## Crystals that contain sulfur and their calculated effective hole mass and minimum direct gap

The table below lists the effective hole mass and minimum direct gap of 14 crystals that contain sulfur, as calculated with PBE+D3(BJ) in GPAW. The structures used here were relaxed beforehand with PBEsol, a separate method from the one used for the properties. The mean atomic mass listed here is derived from the formula, not computed by the workflow.

```
crystal             mean atomic mass (u)  hole mass (mₑ)  minimum direct gap (eV)
Cd2SeS (P-4m2)                      84.0           0.219                      0.8
In4TeSeS2 (Pm)                      91.2           0.374                      1.2
MgPbS2 (Pmmn)                       73.9           0.388                      1.5
Zn2GaCuS4 (I-42m)                   49.0           0.440                      1.4
Mg6Cd2Se3S5 (P3m1)                  48.0           0.450                      1.4
AlGaCu2S4 (I-4)                     44.0           0.511                      1.3
LiGaS2 (P-3m1)                      35.2           0.524                      2.2
MgZn2CdS4 (P3m1)                    49.5           0.541                      1.7
AlGa2InS6 (R3)                      47.4           0.621                      1.2
In2S3 (Cc)                          65.2           0.633                      1.6
Zn6BeHgS8 (P3m1)                    53.6           0.763                      1.3
GaCu2BS4 (I-4)                      42.0           0.869                      1.8
Al2S3 (Cc)                          30.0           1.439                      3.0
Zn3Sb2S2Cl8 (C2/m)                  52.5           1.473                      2.8
```

Among all entries, Zn3Sb2S2Cl8 shows the largest effective hole mass and Cd2SeS the smallest effective hole mass, with values of 1.473 mₑ and 0.219 mₑ respectively. As a broad tendency, the crystals with a larger minimum direct gap are also the ones with a larger effective hole mass, though not in every case. The tendency does not hold for MgPbS2 and AlGa2InS6. Here the crystal with the larger minimum direct gap is MgPbS2 (1.5 eV against 1.2 eV), but the effective hole mass of MgPbS2 (0.388 mₑ) is smaller than that of AlGa2InS6 (0.621 mₑ). If the crystals that contain selenium are taken separately, their 3 values of effective hole mass average 0.348 mₑ, whereas the others average 0.746 mₑ.